# Transverse speed of sound, shear modulus, volume per atom and bulk modulus of crystals that contain titanium

The transverse speed of sound, shear modulus, volume per atom and bulk modulus of 7 crystals that contain titanium fill the table below. None of these numbers is measured. Quantum ESPRESSO computes them all with LDA.

```
crystal     structure  transverse speed of sound (km/s)  shear modulus (GPa)  volume per atom (Å³)  bulk modulus (GPa)
TiFe        CsCl type                              3.79               102.80                 12.01              226.71
Mg2TiSiO6          R3                              5.21               107.75                  9.22              198.39
TiIr3      Cu3Au type                              3.22               194.88                 13.82              345.87
Hf3TiB8        P6/mmm                              5.14               265.20                  9.25              275.37
Ti2CN          P4/mmm                              6.43               222.93                  9.36              302.60
TiAlCu2       Heusler                              3.21                67.55                 12.76              163.93
TiAs        rock salt                              3.43                73.08                 16.40              136.67
```

No crystal here has a volume per atom above that of TiAs, 16.40 Å³, and none falls below that of Mg2TiSiO6, 9.22 Å³. Where the transverse speed of sound is higher, the volume per atom tends to be smaller. Compare TiAs with TiAlCu2. The transverse speed of sound is higher for TiAs, 3.43 km/s against 3.21 km/s, and still the volume per atom of TiAs is larger: 16.40 Å³ against 12.76 Å³.

With LDA, volumes are usually slightly too small and densities therefore slightly too high.